Computed lattice parameters a across a set of crystals with the zinc-blende structure

Listed here are 13 crystals with the zinc-blende structure together with their lattice parameters a, which were obtained from PBE calculations in VASP. No calculation is involved in the mean atomic mass, which follows from the composition given by the formula.

| crystal | a (Å) | mean atomic mass (u) |
|---|---|---|
| IrBi | 6.14 | 201 |
| PtSe | 5.70 | 137 |
| SrHf | 7.06 | 133 |
| BiO | 5.59 | 112 |
| SnSe | 6.78 | 99 |
| SbAs | 6.56 | 98 |
| InAs | 6.19 | 95 |
| MnSb | 6.18 | 88 |
| KI | 8.00 | 83 |
| SbC | 5.28 | 67 |
| SrCl | 6.88 | 62 |
| KBr | 7.45 | 60 |
| MnSi | 5.40 | 42 |

No clear relation between the lattice parameter a and the mean atomic mass is apparent in this table.